Using VASP and the PBEsol method, we computed the maximum atomic spin moment and gap between filled and empty levels for 9 point defects in crystals that contain bromine, and the table gathers them in one place. The atomic positions and cell shapes come from an earlier relaxation with PBE, a different method from the one used for the values themselves.

| crystal | crystal structure | defect | max. spin moment of an atom (μB) | gap between filled and empty levels (eV) |
|---|---|---|---|---|
| CsK3Br4 | Im-3m | 12.5% Se | 0.466 | 0.000 |
| CaPdBr6 | R-3 | Ir-doped, cell of 32 atoms | 0.431 | 0.000 |
| NaBr | rock salt | Te-doped, cell of 32 atoms | 0.396 | 0.000 |
| K2PdBr4 | P4/mmm | Se-doped, cell of 28 atoms | 0.381 | 0.078 |
| LiBr | I4/mmm | Te-doped, +2% biaxial strain in the (001) plane, cell of 32 atoms | 0.374 | 0.000 |
| AuBr | Fddd | Te-doped, +2% biaxial strain in the (110) plane, cell of 32 atoms | 0.366 | 0.498 |
| CsBr | I4/mmm | H interstitial, −1.5% biaxial strain in the (001) plane, cell of 33 atoms | 0.331 | 2.166 |
| Na2BrCl | R-3m | Cl vacancy, cell of 27 atoms | 0.012 | 0.077 |
| RbKIBr | P4/mmm | I vacancy, cell of 31 atoms | 0.009 | 0.114 |

The maximum atomic spin moment ranges from 0.009 μB for the I vacancy in RbKIBr up to 0.466 μB for CsK3Br4 with 12.5% Se. Crystals with a larger maximum atomic spin moment tend to have a smaller gap between filled and empty levels. One exception is Te-doped AuBr. Its maximum atomic spin moment of 0.366 μB is larger than the 0.012 μB of the Cl vacancy in Na2BrCl, but its gap between filled and empty levels, at 0.498 eV, is larger than that of the Cl vacancy in Na2BrCl, at 0.077 eV.